Table of ionisation energy, band gap and electron affinity for films that contain zirconium

We look at 7 films that contain zirconium in this table. The ionisation energy, band gap and electron affinity were calculated with r2SCAN, using VASP. We did not relax the structures with the same method. That step was done with PBE.

| crystal | crystal structure | film | ionisation energy (eV) | band gap (eV) | electron affinity (eV) |
|---|---|---|---|---|---|
| Zr3Se2O4(100) | – | 7 Å, Se at the surface | 5.735 | 0.47 | 5.26 |
| ZrGeO4(100) | Cmmm | 13.2 Å | 8.115 | 1.54 | 6.58 |
| Zr2SnO6(010) | – | 8 Å, Sn at the surface | 6.099 | 2.00 | 4.10 |
| ZrTiO4(100) | I-4m2 | 7.8 Å | 7.111 | 3.32 | 3.79 |
| ZrHfTi2O8(100) | I-4m2 | 3.4 Å | 7.364 | 3.70 | 3.66 |
| ZrO2(100) | Pca2_1 | 13.3 Å | 7.535 | 4.05 | 3.48 |
| ZrHfO4(010) | Pmmn | 7.2 Å | 6.251 | 4.06 | 2.19 |

The electron affinity and the band gap mostly move in opposite directions here. Where the electron affinity is larger, the band gap is usually smaller. The tendency does not always hold. For ZrGeO4(100) the electron affinity is 6.58 eV, for Zr3Se2O4(100) it is 5.26 eV. The band gap of ZrGeO4(100) is 1.54 eV, which is larger than the 0.47 eV of Zr3Se2O4(100). The largest band gap belongs to ZrHfO4(010) (4.06 eV). The smallest band gap belongs to Zr3Se2O4(100) (0.47 eV).